The table lists effective hole mass, density, formation energy and band gap for 12 crystals that contain aluminium, calculated with PBE+D3(BJ) in VASP.

```
crystal       structure  hole mass (mₑ)  density (g/cm³)  formation energy (eV/atom)  band gap (eV)
AlGaIn2Te4         P3m1           0.175            5.358                      −0.272            0.5
AlInTe2           P-6m2           0.227            5.049                      −0.261            0.5
AlIn4SbAs2P2         C2           0.081            5.030                      −0.193            0.4
AlAuCl4            C2/m           2.772            4.378                      −0.976            1.5
AlGa2InS6            R3           0.639            4.185                      −0.772            1.0
Al4Te2SeS            P3           0.335            3.713                      −0.481            0.9
Al4Te2SeS          P31m           0.336            3.710                      −0.480            0.9
AlB5Sb3N3            C2           0.317            3.689                       0.180            0.5
Al2Ga5InS8         P3m1           0.568            3.661                      −0.746            1.3
Al4TeSe2S          P31m           0.432            3.477                      −0.612            1.1
Al3B5N8            Imm2           1.389            2.454                      −0.756            1.6
Al2B4PN5           Amm2           1.139            2.171                      −0.339            1.0
```

The largest effective hole mass belongs to AlAuCl4, at 2.772 mₑ, and the smallest effective hole mass to AlIn4SbAs2P2, at 0.081 mₑ. On the whole, the band gap is larger for crystals whose effective hole mass is larger. An exception: Al2B4PN5 has a larger effective hole mass than Al2Ga5InS8 (1.139 mₑ against 0.568 mₑ), yet its band gap is smaller (1.0 eV against 1.3 eV). Band gaps calculated with PBE+D3(BJ) are usually smaller than measured ones.